## Crystals that contain oxygen: effective electron mass and minimum direct gap from calculation

The table lists the calculated effective electron mass and minimum direct gap of 13 crystals that contain oxygen, obtained at the rSCAN level with VASP. All crystal structures had been relaxed beforehand using PBE. No calculation was needed for the mean atomic mass, which followed from each formula.

| crystal | electron mass (mₑ) | minimum direct gap (eV) | mean atomic mass (u) |
|---|---|---|---|
| Al3BiO6 (Pm) | 0.79 | 0.71 | 38.59 |
| Li2PtP2O7 (Imma) | 3.18 | 1.36 | 31.91 |
| SrAl2SnO6 (P-3m1) | 0.42 | 1.46 | 35.63 |
| ScBiO3 (P3m1) | 0.35 | 1.67 | 60.39 |
| MgIn4CdO8 (F-43m) | 0.22 | 1.89 | 51.71 |
| PbZrO3 (cubic perovskite) | 0.29 | 2.86 | 69.28 |
| SnSiO4 (F-43m) | 0.49 | 3.42 | 35.13 |
| LaTaGe2O8 (I-4m2) | 0.45 | 3.51 | 49.43 |
| Ga2SiO5 (Pnma) | 0.35 | 3.87 | 30.94 |
| HfGeO4 (P2/c) | 0.83 | 4.40 | 52.52 |
| PbSO4 (Pmn2_1) | 0.79 | 4.51 | 50.54 |
| HfSi2O6 (C222) | 0.56 | 5.65 | 36.74 |
| Al2SiO5 (Pnma) | 0.42 | 5.79 | 20.26 |

- No crystal in the table exceeded the minimum direct gap of Al2SiO5, which came to 5.79 eV, and none fell below the 0.71 eV of Al3BiO6.
- There was no obvious pattern connecting the mean atomic mass to the minimum direct gap in this set.
- Among the 4 crystals that contain silicon, the minimum direct gap averaged 4.68 eV, against 2.49 eV among the rest.